We calculated the densities of states near the Fermi level of 13 crystals of space group Amm2. The calculations used r2SCAN and were run in the unnamed plane-wave code. Relaxation of the structures was done earlier, with PBEsol. Unlike the other columns, the mean atomic mass was not calculated. It is taken from the formula.

```
crystal     DOS within 0.2 eV of the Fermi level (states/eV per atom)  mean atomic mass (u)
Au2PbSbP                                                        0.349                150.77
Y3Hf3CoHg2                                                      1.155                140.26
Au2SnSbP                                                        0.296                133.08
NiPt5SiGe3                                                      0.386                128.01
Au2GeSbP                                                        0.357                123.86
Au2SiSbP                                                        0.364                114.95
TaWMoP3                                                         0.402                 92.28
Ta2Nb3CN4                                                       0.313                 70.87
Zr3Ta2CN4                                                       0.425                 70.36
NbWO5                                                           0.406                 50.96
TiWO5                                                           0.053                 44.53
KScNb2O6                                                        0.324                 36.59
FeNi3B4                                                         0.329                 34.40
```

The highest density of states near the Fermi level belongs to Y3Hf3CoHg2, at 1.155 states/eV per atom. The lowest belongs to TiWO5, at 0.053 states/eV per atom. In this table, the mean atomic mass and the density of states near the Fermi level show no clear relation. Consider the series Au2SiSbP 0.364 states/eV per atom, Au2GeSbP 0.357 states/eV per atom, Au2SnSbP 0.296 states/eV per atom, Au2PbSbP 0.349 states/eV per atom. One element moves down its group, but the density of states near the Fermi level does not follow a single direction.